## Table of cohesive energies for crystals of three elements

The table below lists the cohesive energies of 6 crystals of three elements, which we calculate with r2SCAN in VASP 6.6.1. A relaxation with r2SCAN+rVV10 provides the crystal structures for these calculations. The column for mean atomic mass comes from the formula alone.

<table>
<tr><th>crystal</th><th>mean atomic mass (u)</th><th>cohesive energy (eV/atom)</th></tr>
<tr><td>MgBeC4 (Cmmm)</td><td>13.56</td><td>5.45</td></tr>
<tr><td>Mg3BeC8 (Immm)</td><td>14.83</td><td>5.32</td></tr>
<tr><td>B3PN2 (Cmcm)</td><td>15.24</td><td>5.90</td></tr>
<tr><td>AlSiS (R-3m)</td><td>29.04</td><td>4.42</td></tr>
<tr><td>AlSiTe (R-3m)</td><td>60.89</td><td>3.83</td></tr>
<tr><td>SrPbO2 (P4mm)</td><td>81.70</td><td>4.52</td></tr>
</table>

In most cases, a higher mean atomic mass goes together with a lower cohesive energy. Compare B3PN2 with MgBeC4: B3PN2 has the higher mean atomic mass, 15.24 u against 13.56 u, while its cohesive energy of 5.90 eV/atom is higher than the 5.45 eV/atom of MgBeC4.